PBE+D3(BJ)-ATM calculations performed in the unnamed code provide the minimum direct gap, refractive index, volume per atom and density of the 8 crystals of two elements collected here.

```
crystal,minimum direct gap (eV),long-wavelength refractive index,volume per atom (Å³),density (g/cm³)
As2O3 (P-3m1),1.7,3.31,11.68,5.6
GaN (P6_3/mmc),1.3,2.56,11.38,6.1
GaN (wurtzite),1.8,2.43,11.55,6.0
La2O3 (P-3m1),4.0,2.19,16.30,6.6
AlN (P6_3/mmc),3.4,2.16,9.76,3.5
BN (wurtzite),8.3,2.15,5.89,3.5
GeO2 (rutile),1.4,2.13,9.60,6.0
AlN (wurtzite),4.2,2.12,10.45,3.3
```

The highest refractive index in the table belongs to As2O3 (3.31), the lowest refractive index to AlN (wurtzite) (2.12). A larger volume per atom is, for most entries, accompanied by a higher refractive index. This does not apply to every pair. La2O3 has a larger volume per atom than GaN (P6_3/mmc) (16.30 Å³ and 11.38 Å³) and nevertheless a lower refractive index (2.19 and 2.56). The comparison of AlN (wurtzite) with BN also departs from the trend. Although the volume per atom of AlN (wurtzite) is larger (10.45 Å³ compared with 5.89 Å³), its refractive index of 2.12 is lower than the 2.15 found for BN. As2O3 and GaN (wurtzite) have nearly the same volume per atom (11.68 Å³ and 11.55 Å³) but clearly different refractive indices (3.31 and 2.43).